Each row of the table is one of 11 films that contain magnesium. The columns give the surface energy, electron affinity and band gap from PBEsol calculations. VASP 6.6.1 was used for all of them.

| crystal | crystal structure | film | surface energy (J/m²) | electron affinity (eV) | band gap (eV) |
|---|---|---|---|---|---|
| MgCd4Se5(100) | I-4m2 | 8.6 Å | 0.363 | 4.263 | 1.5 |
| Mg3ZnO4(010) | C2/m | 4.5 Å | 2.234 | 3.654 | 0.7 |
| KMgAs(11-20) | P6_3mc | 8.9 Å | 0.333 | 2.047 | 0.6 |
| MgZn2Cd2Te5(010) | Imm2 | 8.9 Å | 0.300 | 3.662 | 1.7 |
| MgCd3Te4(11-20) | R3m | 11.5 Å | 0.298 | 3.848 | 1.5 |
| Mg4TeSe3(010) | Cm | 6.4 Å | 0.475 | 3.353 | 2.4 |
| MgCdSe2(110) | Pmn2_1 | 7.6 Å | 0.742 | 4.486 | 1.1 |
| Mg2HgTe2Se(100) | Imm2 | 4.5 Å | 0.256 | 3.733 | 1.9 |
| MgTiO3(0001) | R-3 | 13.9 Å | 1.119 | 2.391 | 3.5 |
| Mg2Be4P3N(010) | Cm | 5.3 Å | 0.844 | 4.206 | 0.7 |
| MgZnSe2(110) | I-42d | 4.1 Å | 0.384 | 3.394 | 2.7 |

The surface energy does not follow the electron affinity in any clear way. Neither rises nor falls with the other. Among the crystals that contain tellurium, 4 in all, the mean surface energy is 0.332 J/m². Among the remaining ones it is 0.860 J/m².